**Results for crystals that contain zinc: calculated maximum zone-centre phonon frequency without LO shift and refractive index**

The 14 crystals that contain zinc considered here were each calculated with r2SCAN, using the unnamed code, and their maximum zone-centre phonon frequency without LO shift and refractive index are collected in the table.

| crystal | structure | max. phonon at Γ, no LO shift (cm⁻¹) | long-wavelength refractive index |
|---|---|---|---|
| ZnTe | zinc blende | 176.13 | 2.802 |
| ZnTe | wurtzite | 177.26 | 2.765 |
| MgZnSe2 | R3m | 328.77 | 2.290 |
| ZnS | wurtzite | 339.47 | 2.320 |
| ZnS | P6_3mc | 340.46 | 2.326 |
| MgZnS2 | R3m | 395.14 | 2.131 |
| Zn3BeTe4 | P-43m | 410.10 | 2.754 |
| ZnBeTeSe | Pmm2 | 482.69 | 2.592 |
| MgZnO2 | R3m | 630.33 | 1.868 |
| MgZn2O3 | P3m1 | 631.84 | 1.928 |
| InGaZnO4 | R3m | 648.14 | 2.020 |
| ScZnGaO4 | R3m | 665.04 | 2.010 |
| ZnAlGaO4 | R3m | 751.40 | 1.902 |
| CaZnC2O6 | R-3 | 1425.78 | 1.704 |

On the whole, a higher maximum zone-centre phonon frequency without LO shift is accompanied by a lower refractive index. Zn3BeTe4 and MgZnSe2 go against this tendency. Zn3BeTe4 has the higher maximum zone-centre phonon frequency without LO shift of the two (410.10 cm⁻¹ against 328.77 cm⁻¹). Yet its refractive index is higher: 2.754 against 2.290.

The tendency is also not borne out by ScZnGaO4 and MgZnO2. In this case the crystal with the higher maximum zone-centre phonon frequency without LO shift, ScZnGaO4 at 665.04 cm⁻¹ versus 630.33 cm⁻¹, has the higher refractive index, 2.010 against 1.868. Among the crystals in the table, ZnTe (zinc blende) has the highest refractive index, at 2.802, and CaZnC2O6 has the lowest refractive index, at 1.704. In the sequence MgZnO2 1.868, MgZnS2 2.131, MgZnSe2 2.290, only one element changes, descending one group of the periodic table, and each step raises the refractive index.